A table of Grüneisen parameter, minimum optical phonon frequency and mean nearest-neighbour distance for crystals of space group P6_3/mmc

This table shows the Grüneisen parameter, minimum optical phonon frequency and mean nearest-neighbour distance of 15 crystals of space group P6_3/mmc. None of the values is measured: all were calculated in VASP with PBEsol.

\begin{tabular}{lrrr}
\hline
crystal & Grüneisen parameter at 300 K & min. optical phonon at Γ (cm⁻¹) & mean nearest-neighbour distance (Å) \\
\hline
InAgO2 & 0.975 & 29 & 2.09 \\
BaLiBi & 1.022 & 52 & 3.13 \\
BaLiSb & 1.064 & 64 & 3.08 \\
Li2CuAs & 1.082 & 60 & 2.49 \\
BaO & 1.135 & 75 & 2.59 \\
KZnSb & 1.198 & 35 & 2.96 \\
KZnAs & 1.234 & 46 & 2.79 \\
KZnP & 1.250 & 58 & 2.70 \\
KHgAs & 1.270 & 30 & 2.95 \\
BaAgSb & 1.343 & 54 & 3.04 \\
K3As & 1.343 & 47 & 3.34 \\
OsB2 & 1.347 & 132 & 1.97 \\
ReB2 & 1.371 & 152 & 1.95 \\
K3P & 1.397 & 59 & 3.27 \\
Pt & 2.717 & 25 & 2.75 \\
\hline
\end{tabular}

The minimum optical phonon frequency and the Grüneisen parameter seem to vary independently of each other in this table.